Calculated outward shift of the neighbours and maximum atomic spin moment for aluminium vacancies

The table lists outward shift of the neighbours and maximum atomic spin moment for 9 aluminium vacancies. All values were calculated at the PBE level with VASP.

| crystal | crystal structure | defect | mean outward shift of neighbours (Å) | max. spin moment of an atom (μB) |
|---|---|---|---|---|
| Al2Ga2GeO8 | Cm | Al vacancy (6-fold site), cell of 25 atoms | 0.20 | 0.561 |
| CrAl3O6 | R3 | Al vacancy (site 3 of 3), cell of 39 atoms | 0.18 | 2.729 |
| Al3InO6 | R3 | Al vacancy (site 2 of 3), cell of 39 atoms | 0.21 | 0.322 |
| AlN | – | Al vacancy, sheet, cell of 31 atoms | 0.10 | 0.576 |
| Al3GaB2N6 | Cm | Al vacancy (site 2 of 3), cell of 35 atoms | 0.09 | 0.501 |
| LuAl3O6 | R3 | Al vacancy (site 1 of 3), cell of 39 atoms | 0.20 | 0.386 |
| Al2SiO5 | P-1 | Al vacancy (site 3 of 4), cell of 31 atoms | 0.16 | 0.425 |
| AlNi2SbO6 | R3 | Al vacancy, cell of 39 atoms | 0.15 | 1.487 |
| Al5As4P | R3m | Al vacancy (site 3 of 5), cell of 29 atoms | −0.17 | 0.114 |

- The outward shift of the neighbours does not follow the maximum atomic spin moment in any obvious way.
- The largest outward shift of the neighbours in the table belongs to the Al vacancy in Al3InO6, at 0.21 Å. The smallest belongs to the Al vacancy in Al5As4P, at −0.17 Å.
- The mean outward shift of the neighbours is 0.18 Å for the 6 crystals that contain oxygen. It is 0.01 Å for all other entries.